# Table of calculated elastic constant C33 and elastic constant C12: crystals of space group P-3m1

We calculate the elastic constant C33 and elastic constant C12 of 16 crystals of space group P-3m1 with PET-MAD-S 1.6, using UPET 0.3.1, and collect the values in the table below.

| crystal | C33 (GPa) | C12 (GPa) |
|---|---|---|
| Sc2GaN3 | 431 | 135.6 |
| Hf2TaC3 | 400 | 117.1 |
| YSc2N3 | 382 | 79.3 |
| Cd2NF | 176 | 70.1 |
| CdAg2Au | 139 | 80.3 |
| Mg2PbSe3 | 109 | 35.3 |
| SrMg2P2 | 100 | 27.6 |
| Ag3Bi2PSe6 | 77 | 44.5 |
| Ba3SeS2 | 70 | 23.2 |
| Cs2TiWI6 | 59 | 10.3 |
| LiSbTe2 | 46 | 18.1 |
| Ba2MgCl6 | 44 | 37.4 |
| BaSn2Sb2 | 42 | 46.1 |
| Rb2LiRhBr6 | 29 | 9.2 |
| Cs2NaBr3 | 26 | 10.4 |
| CsTlBr2 | 26 | 12.3 |

Among the 3 crystals that contain nitrogen, the mean elastic constant C33 is 330 GPa, against 90 GPa for all other entries. A higher elastic constant C33 tends to go with a higher elastic constant C12 in this table.

The tendency does not hold between SrMg2P2 and BaSn2Sb2: the elastic constant C33 is 100 GPa for SrMg2P2 and 42 GPa for BaSn2Sb2, but the elastic constant C12 is 27.6 GPa for SrMg2P2 and 46.1 GPa for BaSn2Sb2, so SrMg2P2 has the lower elastic constant C12. A further exception is Ba3SeS2. Compared with Ba2MgCl6, it shows a higher elastic constant C33 (70 GPa versus 44 GPa) but an elastic constant C12 that is lower (23.2 GPa versus 37.4 GPa).

Some of the crystals here exist only on paper, and calculations like these do not tell which of them can be made.